The table lists Debye temperature, volume per atom, longitudinal speed of sound and shear modulus for 12 crystals of space group Cm. All values were calculated with PET-OMat-S in UPET 0.3.1.

| crystal | elastic Debye temperature (K) | volume per atom (Å³) | longitudinal speed of sound (km/s) | shear modulus (GPa) |
|---|---|---|---|---|
| Ca4IBr7 | 176.77 | 35.464 | 3.356 | 10.0 |
| CdCu2PbTeS3 | 202.61 | 24.671 | 3.677 | 17.5 |
| AlIn4AuAs5P | 206.58 | 27.242 | 3.809 | 19.1 |
| CuAu2Sn3 | 187.19 | 22.396 | 3.280 | 25.0 |
| YAl2GaN4 | 534.72 | 12.768 | 7.248 | 61.4 |
| Ga2In3N5 | 454.00 | 14.239 | 5.952 | 71.2 |
| CoPt3Si4 | 362.74 | 14.405 | 5.081 | 76.5 |
| Hf6CoNi3Si6 | 388.42 | 15.244 | 5.271 | 84.6 |
| TaNb3As2P2 | 445.79 | 16.945 | 6.117 | 97.5 |
| Nb3Co6PtW3 | 392.51 | 13.744 | 5.311 | 102.4 |
| Co2NiRhRu | 454.50 | 12.060 | 5.407 | 104.4 |
| B4PN3 | 1425.58 | 7.299 | 13.338 | 235.7 |

The Debye temperature ranges from 176.77 K for Ca4IBr7 to 1425.58 K for B4PN3. In most pairs of crystals, the one with the higher longitudinal speed of sound also has the higher Debye temperature. One exception is TaNb3As2P2. Its longitudinal speed of sound of 6.117 km/s exceeds the 5.407 km/s of Co2NiRhRu. Its Debye temperature, 445.79 K, is nevertheless lower than the 454.50 K of Co2NiRhRu. The mean Debye temperature is 804.77 K for crystals that contain nitrogen. There are 3 of them. The remaining crystals average 313.01 K.